Bulk modulus and minimum optical phonon frequency for a set of crystals of three elements

This table holds calculated bulk modulus and minimum optical phonon frequency for 14 crystals of three elements. The calculations used r2SCAN and were run in the unnamed plane-wave code.

| crystal | structure | bulk modulus (GPa) | min. optical phonon at Γ (cm⁻¹) |
|---|---|---|---|
| LiMgBi | P4/nmm | 37 | 51.3 |
| InCuTe2 | I-42d | 49 | 51.3 |
| In2TeSe | P4/mmm | 50 | −41.0 |
| Ga5InAs6 | P3m1 | 69 | 35.5 |
| Si2Ge3Sn | P3m1 | 71 | 53.6 |
| Ga5AsP4 | I-4 | 85 | 110.6 |
| PdSiGe | I-4m2 | 109 | 125.2 |
| HfSO | P2_13 | 151 | 107.6 |
| VFeBi | half-Heusler | 153 | 193.7 |
| AlCu2Pt | I-4m2 | 183 | 110.4 |
| HfMoC | P3m1 | 222 | 123.8 |
| TiWC | I-4m2 | 227 | 115.7 |
| ScAlN2 | P4/mmm | 232 | 157.4 |
| TaWMo2 | F-43m | 267 | 188.3 |

For VFeBi the minimum optical phonon frequency is 193.7 cm⁻¹, the highest value here. For In2TeSe it is −41.0 cm⁻¹, the lowest value. Where the minimum optical phonon frequency is higher, the bulk modulus is mostly higher too. Compare PdSiGe with AlCu2Pt. The minimum optical phonon frequency is 125.2 cm⁻¹ for PdSiGe and 110.4 cm⁻¹ for AlCu2Pt. The bulk modulus is 109 GPa for PdSiGe and 183 GPa for AlCu2Pt, so PdSiGe has the lower bulk modulus despite its higher minimum optical phonon frequency. Splitting the table, the 3 crystals that contain indium average 15.3 cm⁻¹ in minimum optical phonon frequency. The others average 121.6 cm⁻¹. Ga5AsP4 and AlCu2Pt have nearly the same minimum optical phonon frequency, 110.6 cm⁻¹ and 110.4 cm⁻¹. Their bulk moduli differ clearly: 85 GPa against 183 GPa. The table lists phonon frequencies. A negative entry marks an imaginary frequency. Such a frequency shows that the structure is not stable in this form.